The table below lists the calculated formation energy, elastic constant C33 and volume per atom of 11 crystals of three elements. All values were obtained with PBEsol in GPAW.

```json
[
  {"crystal": "ZnSiO3", "structure": "R-3c", "formation energy (eV/atom)": -1.925, "C33 (GPa)": 148, "volume per atom (Å³)": 10.6},
  {"crystal": "AlNiCu", "structure": "I4mm", "formation energy (eV/atom)": -0.350, "C33 (GPa)": 215, "volume per atom (Å³)": 11.8},
  {"crystal": "NbMoGe4", "structure": "P4/mmm", "formation energy (eV/atom)": -0.323, "C33 (GPa)": 354, "volume per atom (Å³)": 15.4},
  {"crystal": "InAuPd2", "structure": "P-3m1", "formation energy (eV/atom)": -0.210, "C33 (GPa)": 278, "volume per atom (Å³)": 16.8},
  {"crystal": "LiAlS2", "structure": "P3m1", "formation energy (eV/atom)": -1.134, "C33 (GPa)": 59, "volume per atom (Å³)": 19.7},
  {"crystal": "Al4As3P", "structure": "I-42m", "formation energy (eV/atom)": -0.466, "C33 (GPa)": 112, "volume per atom (Å³)": 22.3},
  {"crystal": "KLiSe", "structure": "P4/nmm", "formation energy (eV/atom)": -1.218, "C33 (GPa)": 40, "volume per atom (Å³)": 23.8},
  {"crystal": "Ga3InAs4", "structure": "P-4m2", "formation energy (eV/atom)": -0.267, "C33 (GPa)": 97, "volume per atom (Å³)": 24.2},
  {"crystal": "Si3GeSn2", "structure": "I-4m2", "formation energy (eV/atom)": 0.130, "C33 (GPa)": 110, "volume per atom (Å³)": 25.0},
  {"crystal": "MgCdSe2", "structure": "I-42d", "formation energy (eV/atom)": -0.888, "C33 (GPa)": 63, "volume per atom (Å³)": 27.0},
  {"crystal": "Cd2PI", "structure": "P3m1", "formation energy (eV/atom)": -0.263, "C33 (GPa)": 34, "volume per atom (Å³)": 30.8}
]
```

- Where the elastic constant C33 is higher, the volume per atom is generally smaller.
- The trend fails for Si3GeSn2 against LiAlS2: Si3GeSn2 leads in elastic constant C33 (110 GPa against 59 GPa), but its volume per atom is larger (25.0 Å³ against 19.7 Å³).
- Of all the entries, NbMoGe4 shows the highest elastic constant C33 and Cd2PI the lowest: 354 GPa against 34 GPa.